For 9 films that contain cobalt, the maximum atomic spin moment and density of states near the Fermi level were obtained from r2SCAN+rVV10 calculations carried out in the unnamed code, and the results are compiled below. Prior to these calculations, all structures were relaxed with PBE.

| crystal | crystal structure | film | max. spin moment of an atom (μB) | DOS within 0.2 eV of the Fermi level (states/eV per atom) |
|---|---|---|---|---|
| GaCoAgO3(100) | Pmn2_1 | 6.0 Å | 2.4 | 0.1 |
| CoRh(11-20) | WC type | 8.0 Å | 2.3 | 0.9 |
| LuMnCoSi2(100) | I-4m2 | 7.7 Å | 3.4 | 0.5 |
| Al2CoRh(110) | P4/mmm | 8.3 Å | 1.1 | 0.3 |
| ScTaCo2(110) | P4/mmm | 10.9 Å | 1.4 | 0.6 |
| Fe3CoNiPd(010) | Amm2 | 5.6 Å | 3.3 | 0.8 |
| Co3Ge2(11-20) | P-6m2 | 7.9 Å | 1.7 | 0.7 |
| TaCo2(10-10) | P6_3/mmc | 4.1 Å | 1.7 | 1.1 |
| Co2PdPt(110) | Pmmm | 6.5 Å | 2.2 | 0.9 |

No clear relation between maximum atomic spin moment and density of states near the Fermi level is apparent in this set. Among the crystals listed, LuMnCoSi2(100) exhibits the largest maximum atomic spin moment, at 3.4 μB, while Al2CoRh(110) exhibits the smallest, at 1.1 μB.